### Calculated substitution energy, change in volume per atom, distance to the site's neighbours and density of states near the Fermi level of point defects in crystals that contain vanadium

The table lists the calculated substitution energy, change in volume per atom, distance to the site's neighbours and density of states near the Fermi level of 8 point defects in crystals that contain vanadium, obtained with LDA in VASP.

| crystal | crystal structure | defect | substitution energy (eV) | change in volume (%) | mean distance to neighbours (Å) | DOS within 0.4 eV of the Fermi level (states/eV per atom) |
|---|---|---|---|---|---|---|
| Sc2VN3 | P-3m1 | Cd-doped, cell of 24 atoms | 5.225 | 4.13 | 2.24 | 0.317 |
| VMnO4 | Cmmm | Pt-doped, cell of 24 atoms | 3.386 | 2.63 | 1.97 | 0.476 |
| TaNbVN3 | P3m1 | Sb-doped, cell of 24 atoms | 5.785 | 1.67 | 2.33 | 0.104 |
| Ti3V2Si3 | P6_3/mcm | Mo-doped, cell of 32 atoms | 0.319 | 0.80 | 2.54 | 0.686 |
| VC | rock salt | B-doped, cell of 32 atoms | 0.207 | 0.55 | 2.10 | 0.529 |
| TaVC2 | R-3m | Nb-doped, cell of 28 atoms | 0.083 | −0.01 | 2.19 | 0.418 |
| VO2 | P4_2/mnm | Cr-doped, cell of 24 atoms | 1.400 | −0.36 | 1.89 | 0.648 |
| V3Ir | Pm-3n | Fe-doped, cell of 32 atoms | 1.018 | −1.06 | 2.57 | 0.792 |

Of the crystals listed, Cd-doped Sc2VN3 has the largest change in volume per atom (4.13 %) and Fe-doped V3Ir the smallest change in volume per atom (−1.06 %). In most cases the density of states near the Fermi level is lower where the change in volume per atom is larger. Although the change in volume per atom of Mo-doped Ti3V2Si3 is larger than that of Nb-doped TaVC2 (0.80 % against −0.01 %), its density of states near the Fermi level is higher (0.686 states/eV per atom against 0.418 states/eV per atom).

Each defect is neutral, and its energy assumes that atoms are exchanged with the pure elements.